Comparing crystals of space group I-43d by density and mean nearest-neighbour distance

Below are 13 crystals of space group I-43d with their density and mean nearest-neighbour distance, as calculated in UPET with PET-OMat-S. The mean atomic mass is simply derived from the formula, so it does not depend on the calculations.

| crystal | mean atomic mass (u) | density (g/cm³) | mean nearest-neighbour distance (Å) |
|---|---|---|---|
| Si3P4 | 30 | 2.63 | 2.2693 |
| Si3N4 | 20 | 3.41 | 1.7553 |
| Sr4P3 | 63 | 3.67 | 3.0645 |
| Sr4Sn3 | 101 | 4.54 | 3.4052 |
| Si3Sb4 | 82 | 4.91 | 2.6448 |
| Y2C3 | 43 | 5.08 | 1.8067 |
| Ge3N4 | 39 | 5.58 | 1.8633 |
| Ga | 70 | 6.08 | 2.8598 |
| La2C3 | 63 | 6.13 | 1.8815 |
| In | 115 | 6.86 | 3.2436 |
| La4Pb3 | 168 | 7.99 | 3.2939 |
| La4Bi3 | 169 | 8.12 | 3.2982 |
| Hf3P4 | 94 | 9.11 | 2.6639 |

The mean nearest-neighbour distance ranges from 1.7553 Å for Si3N4 up to 3.4052 Å for Sr4Sn3. There is a rough trend that the mean atomic mass is higher where the mean nearest-neighbour distance is larger. The trend breaks for Sr4P3 and Si3Sb4. Sr4P3 has a mean nearest-neighbour distance of 3.0645 Å and Si3Sb4 one of 2.6448 Å, yet the mean atomic mass is 63 u for Sr4P3 and 82 u for Si3Sb4, so lower for Sr4P3.